**Ionisation energy, minimum direct gap and electron affinity for a set of films that contain tellurium**

For 7 films that contain tellurium, we collect here the ionisation energy, minimum direct gap and electron affinity as obtained from r2SCAN+D4 calculations carried out in VASP 6.6.1. Structural relaxation had been carried out beforehand with PBE, and these structures were used without change.

| crystal | crystal structure | film | ionisation energy (eV) | minimum direct gap (eV) | electron affinity (eV) |
|---|---|---|---|---|---|
| MgTe(10-10) | wurtzite | 16.0 Å | 6.11 | 3.0 | 3.1 |
| Li2Ga2TeSe3(11-20) | – | 8 Å, Te at the surface | 5.94 | 1.6 | 4.3 |
| MgCd2Te3(11-20) | P3m1 | 9.3 Å | 5.77 | 2.1 | 3.6 |
| Zn4HgTeSe4(100) | Imm2 | 6.3 Å | 5.62 | 1.6 | 4.1 |
| Cd3Te2Se(010) | Imm2 | 20.6 Å | 5.62 | 1.3 | 4.3 |
| Cd2HgTe3(100) | I-4m2 | 4.7 Å | 5.53 | 1.7 | 3.8 |
| Ag2Te(010) | P2_1/c | 4.5 Å | 4.45 | 0.6 | 3.8 |

On the whole, the minimum direct gap is larger where the ionisation energy is higher, although the trend is not strict. An example of an exception is provided by Li2Ga2TeSe3(11-20) and Cd2HgTe3(100). The ionisation energy is higher for Li2Ga2TeSe3(11-20) (5.94 eV) than for Cd2HgTe3(100) (5.53 eV), but the minimum direct gap is smaller for Li2Ga2TeSe3(11-20), at 1.6 eV against 1.7 eV. Among these crystals, MgTe(10-10) has the highest ionisation energy, at 6.11 eV, while Ag2Te(010) has the lowest, at 4.45 eV.